## Calculated surface energy, work function and density of states near the Fermi level of films that contain bismuth

Each of the 7 films that contain bismuth below appears with its surface energy, work function and density of states near the Fermi level. The values come from calculations with PBE in SIESTA.

| crystal | crystal structure | film | surface energy (J/m²) | work function (eV) | DOS within 0.2 eV of the Fermi level (states/eV per atom) |
|---|---|---|---|---|---|
| CuAuSnBi(11-20) | P3m1 | 4.4 Å | 0.619 | 4.18 | 0.35 |
| In2Ni3Bi2(001) | C2/m | 15.6 Å | 0.795 | 3.97 | 0.64 |
| MgNiBi(110) | half-Heusler | 6.7 Å | 0.929 | 3.81 | 0.72 |
| YRuBi(110) | half-Heusler | 11.8 Å | 0.960 | 3.14 | 1.20 |
| La4BiSb(100) | I4mm | 7.0 Å | 0.866 | 2.07 | 1.38 |
| SrLaBi(100) | I4/mmm | 7.3 Å | 0.767 | 1.93 | 1.07 |
| BaLaBi(010) | Imm2 | 7.8 Å | 0.591 | 1.68 | 1.13 |

CuAuSnBi(11-20) has the lowest density of states near the Fermi level of the set and La4BiSb(100) the highest, with 0.35 states/eV per atom and 1.38 states/eV per atom. On the whole, the work function falls as the density of states near the Fermi level rises: where the density of states near the Fermi level is higher, the work function is mostly smaller. One exception involves YRuBi(110) and SrLaBi(100). Although YRuBi(110) has the higher density of states near the Fermi level, with 1.20 states/eV per atom against 1.07 states/eV per atom, its work function of 3.14 eV is larger than that of SrLaBi(100), 1.93 eV. The 3 crystals that contain lanthanum have a mean density of states near the Fermi level of 1.19 states/eV per atom, the others one of 0.73 states/eV per atom.